Table of maximum shift of a host atom and defect formation energy for point defects in crystals that contain aluminium

The maximum shift of a host atom and defect formation energy of 9 point defects in crystals that contain aluminium were calculated with SevenNet-0+D3(BJ) in SevenNet 0.13.0 and are tabulated below.

```
crystal    crystal structure                                                                   defect  max. shift of a host atom (Å)  defect formation energy (eV)
Al2SbP                   R3m                                              P vacancy, cell of 27 atoms                          1.505                         2.547
AlN                 wurtzite                                         N interstitial, cell of 37 atoms                          0.600                         3.494
GaAlP2                   R3m                                        Ga interstitial, cell of 29 atoms                          0.337                         2.036
Al5GaP6                 C222               Al-on-P antisite (next to 3 Al and 1 Ga), cell of 24 atoms                          0.204                         2.714
AlGaAsP                  R3m                                      As-on-Al antisite, cell of 28 atoms                          0.108                         1.459
AlGaCu2O4               C2/m  Cu vacancy, +2.4% biaxial strain in the (10-10) plane, cell of 31 atoms                          0.083                         1.006
AlInP2                 P-4m2                                        Cu interstitial, cell of 33 atoms                          0.082                         1.028
AlAs             zinc blende                                      As-on-Al antisite, cell of 32 atoms                          0.056                         0.756
AlF3               ReO3 type                                         F interstitial, cell of 33 atoms                          0.042                         0.464
```

The N interstitial in AlN has the highest defect formation energy in the table, at 3.494 eV, and the F interstitial in AlF3 the lowest, at 0.464 eV. A higher defect formation energy tends to go with a larger maximum shift of a host atom. The N interstitial in AlN departs from this: its defect formation energy is higher than that of the P vacancy in Al2SbP (3.494 eV against 2.547 eV), yet its maximum shift of a host atom is smaller (0.600 Å against 1.505 Å).

The defects are neutral, and their energies refer to atoms exchanged with the pure elements.